**Calculated values of surface energy, density of states near the Fermi level and mean nearest-neighbour distance for films that contain zirconium**

The table lists 10 films that contain zirconium together with their surface energy, density of states near the Fermi level and mean nearest-neighbour distance, calculated with PBEsol in GPAW.

<table>
<tr><th>crystal</th><th>crystal structure</th><th>film</th><th>surface energy (J/m²)</th><th>DOS within 0.2 eV of the Fermi level (states/eV per atom)</th><th>mean nearest-neighbour distance (Å)</th></tr>
<tr><td>ZrHf2C3(001)</td><td>Immm</td><td>9.8 Å</td><td>3.882</td><td>0.331</td><td>2.224</td></tr>
<tr><td>ZrNbC2(10-10)</td><td>R-3m</td><td>3.7 Å</td><td>2.997</td><td>0.320</td><td>2.117</td></tr>
<tr><td>ZrTiSiGe(001)</td><td>P2_1/m</td><td>13.6 Å</td><td>2.683</td><td>0.700</td><td>2.550</td></tr>
<tr><td>Zr2TaGe2(100)</td><td>P4/mbm</td><td>6.9 Å</td><td>2.554</td><td>1.050</td><td>2.677</td></tr>
<tr><td>ZrSi(001)</td><td>Pnma</td><td>5.3 Å</td><td>2.504</td><td>1.024</td><td>2.554</td></tr>
<tr><td>Zr3Ga2(100)</td><td>P4/mbm</td><td>7.3 Å</td><td>2.195</td><td>1.423</td><td>2.715</td></tr>
<tr><td>ZrTiSi4(001)</td><td>C2/m</td><td>14.4 Å</td><td>1.682</td><td>0.253</td><td>2.501</td></tr>
<tr><td>ZrP2(010)</td><td>Pnma</td><td>5.2 Å</td><td>1.467</td><td>0.245</td><td>2.341</td></tr>
<tr><td>ZrGe2(010)</td><td>Cmcm</td><td>7.4 Å</td><td>1.454</td><td>0.471</td><td>2.711</td></tr>
<tr><td>LiZr(100)</td><td>P4/nmm</td><td>6.0 Å</td><td>1.225</td><td>1.167</td><td>2.946</td></tr>
</table>

- Of all crystals listed, LiZr(100) has the largest mean nearest-neighbour distance (2.946 Å) and ZrNbC2(10-10) the smallest (2.117 Å).
- A larger mean nearest-neighbour distance goes, as a rule, with a higher density of states near the Fermi level.
- A counterexample is provided by ZrTiSi4(001) and ZrHf2C3(001). The mean nearest-neighbour distance is 2.501 Å for ZrTiSi4(001) and 2.224 Å for ZrHf2C3(001), so that of ZrTiSi4(001) is larger. The density of states near the Fermi level is 0.253 states/eV per atom for ZrTiSi4(001) and 0.331 states/eV per atom for ZrHf2C3(001), so that of ZrTiSi4(001) is lower.
- For Zr3Ga2(100) and ZrGe2(010), nearly equal values of mean nearest-neighbour distance (2.715 Å, 2.711 Å) are accompanied by clearly different values of density of states near the Fermi level (1.423 states/eV per atom, 0.471 states/eV per atom).